# Calculated band gaps of crystals that contain arsenic

For 10 crystals that contain arsenic, the table gives the band gaps. These are calculated values, obtained with HSE06 in VASP. Before these calculations, the structures were relaxed with a different method, PBEsol. The mean atomic mass is not a result of the calculations. It follows directly from the formula of each crystal.

```
crystal             band gap (eV)  mean atomic mass (u)
In3AsP2 (P3m1)              1.016                    80
Al5InAs5P (Cm)              2.154                    55
Al2SbAs (Pmm2)              1.301                    63
CaAs2O6 (P-31m)             5.421                    32
Al2In3As2P3 (Imm2)          1.846                    64
Al3BiAs2 (Imm2)             1.304                    73
PdAsS (P2_13)               0.000                    71
Al3InAs4 (Cc)               2.067                    62
In3Sb2As (I-4m2)            0.278                   110
Hg2BiSbAs2 (Pm)             0.000                   147
```

In most of the table, the mean atomic mass falls as the band gap rises, so that a larger band gap tends to come with a lower mean atomic mass. In3AsP2 and PdAsS go against this. Although In3AsP2 has the larger band gap of the two (1.016 eV and 0.000 eV), its mean atomic mass of 80 u is higher than the 71 u of PdAsS.